For each of 9 crystals of space group I4/mmm that contain silicon, the table records the volume per atom, Debye temperature and elastic constant C44 as calculated with PET-OMat-S in UPET.

```
crystal     volume per atom (Å³)  elastic Debye temperature (K)  C44 (GPa)
W2MoSi6                   13.641                            597        168
Co2RuSi6                  13.653                            464         81
WSi2                      13.673                            558        168
Co3Pt2Si10                14.096                            376         50
Ti2NiSi6                  15.293                            618        105
ThFe2Si2                  15.688                            435        100
ZrRu2Si2                  15.704                            432         68
Pd3Ru2Si10                15.810                            195         11
SrLi2Si2                  21.353                            412         40
```

At one end of the range stands SrLi2Si2, with a volume per atom of 21.353 Å³. At the other stands W2MoSi6, with 13.641 Å³. Crystals with a larger volume per atom tend to have a lower elastic constant C44, although the relation is not strict. The tendency does not hold for Ti2NiSi6 and Co2RuSi6. With a volume per atom of 15.293 Å³, Ti2NiSi6 exceeds Co2RuSi6 (13.653 Å³), while its elastic constant C44 of 105 GPa is higher than the 81 GPa of Co2RuSi6. A further exception is found in ThFe2Si2 and Co3Pt2Si10. Although the volume per atom of ThFe2Si2 is larger, at 15.688 Å³ compared with 14.096 Å³, its elastic constant C44 (100 GPa) is higher than that of Co3Pt2Si10 (50 GPa). Close agreement in volume per atom between ThFe2Si2 and Pd3Ru2Si10 (15.688 Å³ against 15.810 Å³) is not matched in elastic constant C44, where the values are 100 GPa and 11 GPa.